Using PBEsol as implemented in GPAW 26.7.0, the densities of states near the Fermi level were computed for 10 crystals of space group Cmmm. The table summarizes these values. The mean atomic mass is not a result of the calculations. It follows directly from the chemical formula. It should be kept in mind that such calculations do not establish whether each of these crystals can be synthesized. Some are known only as theoretical structures.

```
crystal     DOS within 0.2 eV of the Fermi level (states/eV per atom)  mean atomic mass (u)
Ni3Pt                                                             1.6                    93
CoNi2Pt                                                           1.4                    93
VAsF                                                              0.7                    48
PtRhO4                                                            0.6                    60
MoSeO4                                                            0.5                    40
WSnO4                                                             0.4                    61
Hf2TiTaN4                                                         0.4                    80
Al4Co2PtRu                                                        0.4                    65
Al4CoCu2Pt                                                        0.4                    61
Cd3SnS4                                                           0.1                    73
```

The highest density of states near the Fermi level in the table belongs to Ni3Pt (1.6 states/eV per atom), while Cd3SnS4 has the lowest (0.1 states/eV per atom). Knowing the density of states near the Fermi level of a crystal in this table does not allow a reliable guess at its mean atomic mass. Grouping the table shows a difference in density of states near the Fermi level: a mean of 0.9 states/eV per atom for the 5 crystals that contain platinum, and 0.4 states/eV per atom for the rest.